The effective hole mass and minimum direct gap of crystals that contain caesium

This section collects the effective hole mass and minimum direct gap of 7 crystals that contain caesium. Every value was obtained from PBEsol calculations carried out in FLEUR.

```
crystal            hole mass (mₑ)  minimum direct gap (eV)
CsLiSe (P4/nmm)              0.92                    2.406
CsGeI2Br (Pmmm)              0.30                    1.698
CsNa2P (Heusler)             0.28                    0.969
CsAu3S2 (P-3m1)              0.42                    1.911
CsLiTe (P4/nmm)              0.70                    2.288
Cs2YAgCl6 (Fm-3m)            0.84                    4.041
CsNa2As (Heusler)            0.19                    0.591
```

At 4.041 eV, the minimum direct gap of Cs2YAgCl6 is largest among these crystals, and at 0.591 eV, that of CsNa2As is smallest. On the whole, the minimum direct gap follows the effective hole mass, with crystals of larger effective hole mass mostly showing a larger minimum direct gap. A counterexample is provided by CsLiSe, whose effective hole mass of 0.92 mₑ is larger than the 0.84 mₑ of Cs2YAgCl6, while its minimum direct gap of 2.406 eV is smaller than that of Cs2YAgCl6, which is 4.041 eV.